6 crystals that contain selenium, each with its longitudinal speed of sound, volume per atom and elastic constant C33. The numbers come from my PBEsol calculations in SIESTA 5.4.2.

| crystal | longitudinal speed of sound (km/s) | volume per atom (Å³) | C33 (GPa) |
|---|---|---|---|
| LiYTeSe (P3m1) | 3.8 | 25.1 | 73 |
| MgCd3SeS3 (R3m) | 4.3 | 24.8 | 97 |
| Ge2TeSe (P4/mmm) | 4.1 | 24.5 | 158 |
| Ga2SiSe (I-42d) | 4.9 | 23.5 | 93 |
| Zn2SeS (P3m1) | 4.8 | 21.4 | 133 |
| Ge2SeS (P4/mmm) | 5.0 | 21.0 | 186 |

The volume per atom is largest for LiYTeSe, with 25.1 Å³, and smallest for Ge2SeS, with 21.0 Å³. Crystals with a higher longitudinal speed of sound mostly have a smaller volume per atom. Compare MgCd3SeS3 and Ge2TeSe. The longitudinal speed of sound of MgCd3SeS3 is higher (4.3 km/s against 4.1 km/s), but its volume per atom, 24.8 Å³, is larger than that of Ge2TeSe, 24.5 Å³. Averaged over the 3 crystals that contain sulfur, the volume per atom is 22.4 Å³. For the others it is 24.4 Å³.